The formation energy, band gap, mean nearest-neighbour distance and density of 21 crystals that contain lutetium were calculated with PBE in CP2K and are listed below.

| crystal | structure | formation energy (eV/atom) | band gap (eV) | mean nearest-neighbour distance (Å) | density (g/cm³) |
|---|---|---|---|---|---|
| La3LuO6 | Cm | -3.3361 | 3.870 | 2.32 | 7.098 |
| LuTaO4 | I-4m2 | -3.2360 | 2.562 | 2.01 | 8.061 |
| LuPb2AsO6 | P4/mmm | -1.4553 | 0.000 | 2.16 | 9.010 |
| Lu3YMg2 | C2 | 0.0685 | 0.000 | 3.36 | 6.518 |
| Lu3AlO6 | Cm | -3.2331 | 3.292 | 2.01 | 7.683 |
| LuAl5 | P6/mmm | -0.1298 | 0.000 | 2.78 | 4.570 |
| LuNi5 | P6/mmm | -0.3228 | 0.000 | 2.49 | 9.621 |
| LuMn4Al8 | I4/mmm | -0.3208 | 0.000 | 2.57 | 5.428 |
| Lu2TaNbO8 | I-4m2 | -3.1060 | 4.198 | 1.91 | 7.248 |
| Lu2AlAs3 | P-6m2 | -0.8777 | 0.000 | 2.80 | 7.458 |
| LuTaSe4 | P-4m2 | -0.8489 | 0.000 | 2.68 | 7.673 |
| Lu3InN4 | P4/mmm | -1.3091 | 0.359 | 2.36 | 10.688 |
| Lu2Ti2O7 | Fd-3m | -3.2844 | 2.580 | 2.02 | 7.234 |
| Lu2Hf2O7 | Fd-3m | -3.5518 | 3.002 | 2.11 | 9.698 |
| LuTaO4 | Pmn2_1 | -3.1693 | 4.407 | 1.93 | 5.445 |
| NaLuPd6O8 | Pm-3 | -1.0549 | 0.000 | 2.12 | 8.136 |
| LuTl3 | Cu3Au type | -0.1051 | 0.000 | 3.38 | 11.964 |
| LaLuAl2O6 | P4/mmm | -3.1478 | 3.100 | 2.02 | 7.284 |
| LuYMg | C2 | 0.0640 | 0.000 | 3.39 | 5.548 |
| Lu4Sb2O | I4/mmm | -1.2808 | 0.000 | 2.69 | 9.843 |
| Lu2MgO4 | I4/mmm | -2.9203 | 3.075 | 2.01 | 8.733 |

Mean nearest-neighbour distance: maximum 3.39 Å (LuYMg), minimum 1.91 Å (Lu2TaNbO8). Crystals with a larger mean nearest-neighbour distance mostly have a smaller band gap. Counterexample: La3LuO6 and LuTaO4 (I-4m2). Mean nearest-neighbour distance: 2.32 Å and 2.01 Å. Band gap: 3.870 eV and 2.562 eV. So La3LuO6 has the larger mean nearest-neighbour distance and yet the larger band gap. Lu3InN4 and NaLuPd6O8 also depart from the tendency: the mean nearest-neighbour distance of Lu3InN4, 2.36 Å, is larger than that of NaLuPd6O8, 2.12 Å, but the band gap of Lu3InN4, 0.359 eV, is larger than that of NaLuPd6O8, 0.000 eV.